### Table of minimum direct gap and effective electron mass for crystals of two elements

For 7 crystals of two elements, the minimum direct gap and effective electron mass were calculated with PBE+D3(BJ) using VASP and are given below. The crystal structures had previously been relaxed with PBEsol. The mean atomic mass listed in the table is obtained from the formula alone.

\begin{tabular}{lrrr}
\hline
crystal & minimum direct gap (eV) & mean atomic mass (u) & electron mass (mₑ) \\
\hline
SiO2 (C2) & 5.733 & 20.03 & 0.583 \\
SiO2 (C222\_1) & 5.630 & 20.03 & 0.551 \\
Si3N4 (I-43d) & 4.263 & 20.04 & 0.606 \\
SiC (P3m1) & 2.910 & 20.05 & 0.465 \\
Ge3N4 (P31c) & 2.322 & 39.13 & 0.257 \\
Cs2S3 (Cmc2\_1) & 1.469 & 72.40 & 0.665 \\
Rb2S3 (Cmc2\_1) & 1.449 & 53.42 & 0.607 \\
\hline
\end{tabular}

- With 5.733 eV, the minimum direct gap of SiO2 (C2) is the largest in the table. That of Rb2S3, 1.449 eV, is the smallest.
- In most cases, the mean atomic mass is lower where the minimum direct gap is larger.
- One departure is seen for Cs2S3, whose minimum direct gap of 1.469 eV is larger than the 1.449 eV of Rb2S3, while its mean atomic mass of 72.40 u is higher than the 53.42 u of Rb2S3.
- Averaged over the 4 crystals that contain silicon, the minimum direct gap is 4.634 eV, compared with 1.747 eV for the rest of the table.